## Films with (100) faces: mean nearest-neighbour distance, surface energy and work function

The table holds calculated mean nearest-neighbour distance, surface energy and work function of 13 films with (100) faces. Method: r2SCAN. Program: VASP.

| crystal | crystal structure | film | mean nearest-neighbour distance (Å) | surface energy (J/m²) | work function (eV) |
|---|---|---|---|---|---|
| Ca2ZnN2(100) | I4/mmm | 5.3 Å | 2.01 | 1.549 | 3.6 |
| KLaNb2O6(100) | I-42m | 8.5 Å | 2.08 | 1.322 | 2.8 |
| Hf2SiC(100) | Imm2 | 9.3 Å | 2.18 | 1.806 | 3.8 |
| NiPtSi2(100) | Pmn2_1 | 3.5 Å | 2.22 | 1.696 | 4.6 |
| CrP2(100) | C2/m | 10.6 Å | 2.30 | 1.512 | 4.7 |
| Cu2As(100) | P4/nmm | 3.8 Å | 2.42 | 0.772 | 5.0 |
| Cu5Pt(100) | C2/m | 5.2 Å | 2.49 | 1.735 | 4.5 |
| TiTaSi4(100) | C2/m | 13.6 Å | 2.53 | 1.597 | 4.4 |
| Al2Ru(100) | I4/mmm | 15.6 Å | 2.56 | 2.721 | 4.4 |
| ZrSiS(100) | P4/nmm | 8.9 Å | 2.56 | 1.766 | 4.5 |
| IrRu3(100) | Imm2 | 8.1 Å | 2.57 | 3.631 | 4.6 |
| Al4RuMo(100) | Cmmm | 9.0 Å | 2.60 | 1.668 | 4.4 |
| Lu2Pd2Pb(100) | P4/mbm | 3.8 Å | 2.83 | 1.289 | 3.7 |

The surface energy is highest for IrRu3(100) (3.631 J/m²) and lowest for Cu2As(100) (0.772 J/m²). Here the surface energy says little about the mean nearest-neighbour distance. No clear trend is seen. Of the crystals in the table, 3 contain ruthenium. Mean surface energy of this group: 2.673 J/m². Mean surface energy of the others: 1.504 J/m².